**Films that contain tin and their computed surface energy, minimum direct gap, ionisation energy and electron affinity**

For 19 films that contain tin, the following table gives the surface energy, minimum direct gap, ionisation energy and electron affinity. These values come from calculations with r2SCAN, carried out in GPAW 26.7.0.

```
crystal	crystal structure	film	surface energy (J/m²)	minimum direct gap (eV)	ionisation energy (eV)	electron affinity (eV)
BaSnS2(010)	P2_1/c	18.7 Å	0.25	2.265	4.02	1.837
SnPbTeS(100)	Pmmn	4.4 Å	0.16	1.342	4.49	3.477
SnPb2Te2Se(100)	Imm2	8.9 Å	0.24	0.727	4.51	3.785
Sn3TeSe2(100)	Immm	4.4 Å	0.14	1.048	4.58	3.657
GeSn2Te2Se(11-20)	P3m1	4.3 Å	0.18	1.346	4.92	3.824
SnPb2Se3(100)	I4/mmm	4.3 Å	0.19	1.653	4.94	3.340
ZnSnSb2(110)	I-42d	4.4 Å	0.46	1.005	4.99	4.312
MgSnAs2(110)	I-42d	8.6 Å	0.66	1.307	5.40	4.273
Si2SnN4(010)	P2_1/m	4.6 Å	2.37	0.270	5.87	5.622
SnS2(001)	Fd-3m	10.4 Å	0.39	1.222	6.21	4.988
ZrSnS4(110)	Imma	10.3 Å	0.39	1.383	6.44	5.053
HfSnS4(110)	Imma	10.3 Å	0.43	1.431	6.46	5.030
Cd2Sn3O8(100)	C2/m	10.6 Å	0.60	2.264	6.56	4.294
Cs2SnCl6(111)	Fm-3m	6.0 Å	0.08	3.521	7.13	3.606
Rb2SnCl6(111)	Fm-3m	17.5 Å	0.08	3.184	7.21	4.030
SnO2(0001)	P3_221	6.3 Å	1.06	2.006	8.04	6.134
HfSnO4(010)	P2_1/c	9.6 Å	1.52	3.077	8.17	5.099
GeSnO4(001)	I4_1/a	8.0 Å	0.81	1.978	8.20	6.320
SnSiO4(010)	P2_12_12	4.9 Å	0.87	3.724	8.41	4.685
```

The table suggests that the electron affinity follows the surface energy in the same direction, so that a higher surface energy generally goes along with a larger electron affinity. BaSnS2(010) and Rb2SnCl6(111) run against this tendency. BaSnS2(010) has the higher surface energy (0.25 J/m² against 0.08 J/m²), while its electron affinity of 1.837 eV is smaller than the 4.030 eV of Rb2SnCl6(111).